# A table of maximum atomic spin moment and maximum gap near the Fermi level for antimony-doped crystals

All values in the table are calculated results: the maximum atomic spin moment and maximum gap near the Fermi level of 19 antimony-doped crystals, obtained with HSE06 in VASP. The geometries were relaxed first, using PBEsol, and then kept fixed for these calculations.

```
crystal	crystal structure	defect	max. spin moment of an atom (μB)	max. gap near the Fermi level (eV)
Sn3PbO4	–	Sb-doped, sheet, cell of 32 atoms	0.05	3.312
ZrHfGe2O8	I-4m2	Sb-doped, cell of 36 atoms	0.20	3.178
ZrTi2Pb3O9	Pm	Sb-doped, cell of 30 atoms	0.43	2.726
MgTe	wurtzite	Sb-doped, cell of 36 atoms	0.29	2.165
AgCSN	C2/c	Sb-doped, cell of 32 atoms	0.39	2.085
SiGeSn2O8	C2	Sb-doped, cell of 24 atoms	0.23	1.962
Ga3Te2Se	–	Sb-doped, sheet, cell of 36 atoms	0.20	1.883
Cs2MnCl4	I4/mmm	Sb-doped, cell of 28 atoms	4.53	1.829
Si2GeN4	Cc	Sb-doped, cell of 28 atoms	0.18	1.573
ZnSe	wurtzite	Sb-doped, +2% biaxial strain in the (0001) plane, cell of 36 atoms	0.24	1.520
In2SeS	–	Sb-doped, sheet, cell of 32 atoms	0.26	1.474
La3CuGeSe7	P6_3	Sb-doped, cell of 24 atoms	0.31	1.340
NaS	P6_3/mmc	Sb-doped, +1% biaxial strain in the (0001) plane, cell of 32 atoms	0.30	1.093
Ca2Mn3O8	C2/m	Sb-doped, cell of 26 atoms	3.00	1.000
GeNi2O4	spinel	Sb-doped, cell of 28 atoms	1.69	0.978
PtGeSe2S2	–	Sb-doped, sheet, cell of 36 atoms	0.14	0.955
Cd4Te2SeS	Pm	Sb-doped, cell of 32 atoms	0.12	0.904
LaS2	P2_1/c	Sb-doped, cell of 24 atoms	0.32	0.852
CdHgSeS	P3m1	Sb-doped, cell of 36 atoms	0.25	0.220
```

Of all the crystals in the table, Sb-doped Cs2MnCl4 has the largest maximum atomic spin moment (4.53 μB) and Sb-doped Sn3PbO4 the smallest (0.05 μB). For these crystals, the maximum atomic spin moment does not follow the maximum gap near the Fermi level in any obvious way.